Calculated density, Poisson's ratio and band gap of crystals of space group R-3

Below are 9 crystals of space group R-3 with their density, Poisson's ratio and band gap. All values come from r2SCAN calculations run in VASP.

```
crystal	density (g/cm³)	Poisson's ratio	band gap (eV)
PdPt3Se8	9.254	0.38	0.00
PdPt3Te8	9.662	0.35	0.00
BaSnO3	6.225	0.33	3.46
KTaO3	5.825	0.31	5.00
YScO3	4.610	0.31	5.01
SnPbO3	7.229	0.24	3.58
Si	2.570	0.17	0.00
Te	5.751	0.17	0.83
C	3.538	0.04	3.69
```

At the two ends of the Poisson's ratio range are PdPt3Se8, with 0.38, and C, with 0.04. Crystals with a higher Poisson's ratio mostly have a higher density as well. An exception appears with KTaO3, whose Poisson's ratio of 0.31 exceeds that of SnPbO3 (0.24). Its density, 5.825 g/cm³, is nevertheless lower than that of SnPbO3, 7.229 g/cm³.